Crystals that contain gallium compared by mean nearest-neighbour distance and maximum zone-centre phonon frequency without LO shift

The table lists the mean nearest-neighbour distance and maximum zone-centre phonon frequency without LO shift of 7 crystals that contain gallium, all calculated with PET-MAD-S 1.6+D3(BJ) in UPET 0.3.1.

```
crystal            mean nearest-neighbour distance (Å)  max. phonon at Γ, no LO shift (cm⁻¹)
GaInO3 (P6_3/mmc)                               1.9832                                   681
LaGaO3 (R-3c)                                   2.0581                                   716
AlGa2In3P6 (Cm)                                 2.3979                                   425
AlGaSbAs (R3m)                                  2.4999                                   334
GaIn3Se2S2 (P3m1)                               2.5424                                   298
GaIn3Se4 (P3m1)                                 2.6006                                   262
GaIn3Te4 (Pm)                                   2.7306                                   240
```

We find the largest mean nearest-neighbour distance for GaIn3Te4, at 2.7306 Å, and the smallest mean nearest-neighbour distance for GaInO3, at 1.9832 Å. Crystals with a higher maximum zone-centre phonon frequency without LO shift mostly have a smaller mean nearest-neighbour distance. LaGaO3 and GaInO3 break the tendency. The maximum zone-centre phonon frequency without LO shift is higher for LaGaO3 (716 cm⁻¹, against 681 cm⁻¹), while the mean nearest-neighbour distance is larger for LaGaO3 (2.0581 Å, against 1.9832 Å).

We cannot tell from such calculations whether every crystal here can be made. A few of them exist only on paper.